## Crystals of space group P3m1: computed band gap and effective electron mass

This memo covers 7 crystals of space group P3m1. For each one the table gives band gap and effective electron mass, as calculated with LDA in FLEUR MaX-R8.1. Before these calculations, the structures were relaxed with a different method, PBEsol.

```
crystal    band gap (eV)  electron mass (mₑ)
LaScO3              3.47               1.032
ScInO3              2.13               0.347
Al3AsP2             1.24               0.322
Si2SnC3             0.73               0.315
MgZnO2              1.74               0.248
MgZn2CdS4           1.48               0.165
YInN2               0.53               0.120
```

For effective electron mass, the range runs from 0.120 mₑ for YInN2 up to 1.032 mₑ for LaScO3. Sorting by effective electron mass mostly sorts by band gap as well: crystals with a larger effective electron mass generally show a larger band gap. Compare Al3AsP2 with MgZnO2: Al3AsP2 has the larger effective electron mass, 0.322 mₑ against 0.248 mₑ, and still its band gap is smaller, 1.24 eV against 1.74 eV. If we split the table, the 3 crystals that contain oxygen come to 0.542 mₑ on average for effective electron mass, and the remaining ones to 0.231 mₑ.

As a rule, band gaps calculated with LDA are smaller than the measured ones.